We begin with a table of 9 crystals of two elements and their minimum direct gaps. The values come from calculations with PBEsol+SOC, carried out in VASP 6.6.1. Before these calculations, the structures had been relaxed with another method, PBEsol. We should keep in mind that the mean atomic mass is taken from the formula. It is not a calculated result.

```
crystal    structure  mean atomic mass (u)  minimum direct gap (eV)
SiGe        wurtzite                  50.4                     0.32
SnO2          rutile                  50.2                     0.91
SiGe     zinc blende                  50.4                     1.51
TiO2        P4_2/mnm                  26.6                     1.84
LiI        CsCl type                  66.9                     2.14
BeSe       NiAs type                  44.0                     2.36
LiI      zinc blende                  66.9                     3.98
LiI         wurtzite                  66.9                     3.99
AlN         wurtzite                  20.5                     4.10
```

Of all the crystals listed, AlN has the largest minimum direct gap, at 4.10 eV. The smallest minimum direct gap belongs to SiGe (wurtzite), at 0.32 eV. In this table the mean atomic mass and the minimum direct gap show no clear relation to each other. The mean minimum direct gap is 3.37 eV for the 3 crystals that contain iodine, and 1.84 eV for those that do not.